Using GPAW at the LDA level, we calculated the effective hole mass, effective electron mass and minimum direct gap of 9 crystals that contain tin. The table summarizes the results. The structures used here were obtained from an earlier relaxation with r2SCAN+rVV10. The column of mean atomic mass is derived from the formula alone.

| crystal | hole mass (mₑ) | electron mass (mₑ) | mean atomic mass (u) | minimum direct gap (eV) |
|---|---|---|---|---|
| Ge3SnTeSe3 (Pm) | 0.4 | 0.4 | 87.64 | 0.57 |
| CdSn5S6 (Pm) | 0.3 | 0.4 | 74.86 | 0.72 |
| GeSnSe2 (Pm) | 0.3 | 0.3 | 87.32 | 0.83 |
| SnPBr (P3m1) | 0.6 | 0.4 | 76.53 | 1.03 |
| Si3SnO6 (R3) | 0.5 | 1.3 | 29.90 | 1.78 |
| MgSnP2S6 (C2) | 0.9 | 0.8 | 39.73 | 2.06 |
| SnPb3O6 (R3) | 1.2 | 0.8 | 83.63 | 2.09 |
| SrSnBr4 (P4/nmm) | 1.0 | 0.5 | 87.66 | 2.68 |
| Ge3SnO6 (R3) | 0.9 | 1.2 | 43.26 | 3.14 |

In most cases, the effective hole mass is larger where the minimum direct gap is larger. The trend does not hold for Ge3SnO6 and SnPb3O6. Although the minimum direct gap of Ge3SnO6 is larger (3.14 eV versus 2.09 eV), its effective hole mass, 0.9 mₑ, is smaller than that of SnPb3O6, 1.2 mₑ. For the 3 crystals that contain oxygen, the minimum direct gap averages 2.34 eV, compared with 1.31 eV for the rest.